Given below are density, mean nearest-neighbour distance and formation energy of 10 crystals of space group P-6m2 that contain silver, as calculated with r2SCAN using VASP. Mean atomic masses are taken from the formulas, not from the calculations.

```
crystal    density (g/cm³)  mean nearest-neighbour distance (Å)  mean atomic mass (u)  formation energy (eV/atom)
Ag4B3C               7.532                               2.0305                 59.49                        0.52
Ag2GePbO4            7.299                               2.0797                 69.95                       -0.69
Zn7Ag                8.108                               2.7095                 70.69                       -0.02
InCuAg               9.267                               2.6690                 95.41                        0.08
InCuAg2              9.326                               2.7587                 98.53                        0.13
K3Ag3Bi2             5.623                               3.0817                107.36                       -0.03
Rb3Ag3Bi2            5.769                               3.1728                124.75                        0.06
InAg4Bi              9.925                               2.8382                125.88                        0.12
Cs3Ag3Bi2            5.671                               3.2872                142.54                        0.15
InAgBi2              9.263                               2.9941                160.16                        0.10
```

At 3.2872 Å, the mean nearest-neighbour distance of Cs3Ag3Bi2 is the largest in the table. The smallest is that of Ag4B3C, at 2.0305 Å. A tendency is seen: as the mean atomic mass rises, the mean nearest-neighbour distance mostly rises with it. The trend is not followed by InAg4Bi and K3Ag3Bi2. The mean atomic mass of InAg4Bi is higher (125.88 u, against 107.36 u for K3Ag3Bi2), while the mean nearest-neighbour distance of InAg4Bi, at 2.8382 Å, is smaller than the 3.0817 Å of K3Ag3Bi2.